For 11 sheets that contain magnesium, the table gives the mean nearest-neighbour distance, electron affinity and ionisation energy. The values come from calculations with PBE+D3(BJ), carried out in VASP 6.6.1.

| crystal | form | mean nearest-neighbour distance (Å) | electron affinity (eV) | ionisation energy (eV) |
|---|---|---|---|---|
| MgIn2Se4 | single layer | 2.58 | 4.463 | 5.30 |
| MgHgI4 | 2 layers | 2.77 | 4.377 | 6.14 |
| MgZnI4 | single layer | 2.87 | 4.129 | 6.19 |
| MgI2 | 4 layers | 2.91 | 2.751 | 6.32 |
| Mg4I5Br3 | single layer | 2.78 | 2.682 | 6.39 |
| MgZnBr4 | single layer | 2.64 | 3.618 | 7.12 |
| MgBr2 | 2 layers | 2.67 | 2.625 | 7.31 |
| MgCdCl4 | 3 layers | 2.54 | 3.835 | 7.87 |
| Mg2ZnCl6 | single layer | 2.48 | 2.973 | 8.04 |
| CaMgCl4 | 2 layers | 2.55 | 2.748 | 8.07 |
| MgCl2 | turned 180°, Cl over Cl | 2.50 | 2.263 | 8.21 |

Where the mean nearest-neighbour distance is larger, the ionisation energy is usually lower. Compare Mg4I5Br3 with MgIn2Se4. The mean nearest-neighbour distance is 2.78 Å for Mg4I5Br3 and 2.58 Å for MgIn2Se4. The ionisation energy, however, is 6.39 eV for Mg4I5Br3 and 5.30 eV for MgIn2Se4, so it is higher for Mg4I5Br3. Of all crystals in the table, MgI2 has the largest mean nearest-neighbour distance, at 2.91 Å. The smallest mean nearest-neighbour distance belongs to Mg2ZnCl6, at 2.48 Å.